We calculate density and mean nearest-neighbour distance for 20 crystals that contain phosphorus with MACE-MPA-0+D3(BJ), using MACE 0.3.16, and list them below. The calculations do not produce the mean atomic mass. The formula determines it.

| crystal | density (g/cm³) | mean atomic mass (u) | mean nearest-neighbour distance (Å) |
|---|---|---|---|
| In2AsP (I-42d) | 5.126 | 84 | 2.5806 |
| Ga4Sb2AsP (P-4m2) | 5.248 | 79 | 2.4856 |
| GaIn4P5 (R3m) | 4.570 | 68 | 2.5035 |
| Ga2In2AsP3 (R3m) | 4.707 | 67 | 2.4456 |
| Al6Sb4AsP (C222) | 4.008 | 63 | 2.5240 |
| AlIn3P4 (Amm2) | 4.220 | 62 | 2.4613 |
| CaAgP (P-62m) | 5.138 | 60 | 2.7332 |
| Ga3AsP2 (Cmc2_1) | 4.521 | 58 | 2.3761 |
| CaCdGeP2 (P6_3mc) | 4.193 | 57 | 2.5766 |
| BaMg2P2 (P-3m1) | 3.418 | 50 | 2.7260 |
| Al2InP3 (Imm2) | 3.297 | 44 | 2.3892 |
| Al2InP2N (P3m1) | 3.709 | 41 | 2.2373 |
| GaAlP2 (R3m) | 3.260 | 40 | 2.3551 |
| BaSnP2O8 (C2/m) | 4.270 | 37 | 1.6873 |
| Ba2MoSnP4O16 (C2/m) | 4.155 | 36 | 1.6852 |
| GaBPN (P3m1) | 4.439 | 31 | 1.7834 |
| GaPO4 (I-4) | 3.024 | 27 | 1.5949 |
| AlGaP2O8 (C2) | 2.776 | 24 | 1.5826 |
| BP (zinc blende) | 3.079 | 21 | 1.9415 |
| BPO4 (I-4) | 2.761 | 18 | 1.4804 |

Across the table, densities and mean atomic masses mostly rise together. Exceptions exist, among them GaBPN and BaMg2P2. The density of GaBPN is higher (4.439 g/cm³ versus 3.418 g/cm³), while its mean atomic mass is lower (31 u versus 50 u). BaMg2P2 is less dense than GaBPN even with heavier atoms, because its atoms take up more room (24.09 Å³ against 11.74 Å³). Density divides mean atomic mass by volume per atom, and here the volume term wins. Compare also BaSnP2O8 with Al6Sb4AsP: the higher density belongs to BaSnP2O8 at 4.270 g/cm³, against 4.008 g/cm³ for Al6Sb4AsP, yet BaSnP2O8 has the lower mean atomic mass, 37 u against 63 u. A larger volume per atom makes Al6Sb4AsP the less dense of the two. It amounts to 26.06 Å³, compared with 14.45 Å³ for BaSnP2O8. This more than offsets the heavier atoms, since density is mean atomic mass over volume per atom. Compare Ga3AsP2 and GaBPN. Their densities nearly match at 4.521 g/cm³ and 4.439 g/cm³, while their mean atomic masses stand clearly apart at 58 u and 31 u.